# Density and density of states near the Fermi level of crystals of space group P-3m1 that contain selenium: calculated values

For 14 crystals of space group P-3m1 that contain selenium, the density and density of states near the Fermi level were calculated with rev-vdW-DF2, using Quantum ESPRESSO. The results are collected in the following table. The mean atomic mass was derived from the formula of each crystal rather than from the calculations.

```
crystal	mean atomic mass (u)	density (g/cm³)	DOS within 0.2 eV of the Fermi level (states/eV per atom)
ReSeS	99.1	8.8	0.7
Ga2Ge2Se5	75.5	5.7	0.2
HfTiSe4	90.4	6.4	0.2
Sn3Te2Se4	103.0	6.1	0.3
NbSeS	68.0	5.5	0.9
TiTaSe4	90.8	6.9	0.5
Ti3Te2Se4	79.4	5.7	0.4
Zr3Te2Se4	93.9	5.8	0.2
Cd3Te2Se	111.9	7.1	0.4
Pt2SnSe6	109.2	8.0	0.2
ZrHfTe2Se2	113.8	6.9	0.3
Hf2TaSe6	112.4	7.8	0.3
HfTeSe	128.4	7.7	0.2
PtTeSe	133.9	9.7	0.4
```

The density ranged from 5.5 g/cm³ for NbSeS to 9.7 g/cm³ for PtTeSe. In most cases, a crystal with a higher mean atomic mass than another also had a higher density. One exception was ZrHfTe2Se2: its mean atomic mass was higher than that of ReSeS (113.8 u against 99.1 u), yet its density, 6.9 g/cm³, was lower than the 8.8 g/cm³ of ReSeS. Although the atoms of ZrHfTe2Se2 were heavier on average than those of ReSeS, ZrHfTe2Se2 had the lower density. This was because each atom occupied more space, 27.4 Å³ compared with 18.6 Å³, and density is mean atomic mass over volume per atom.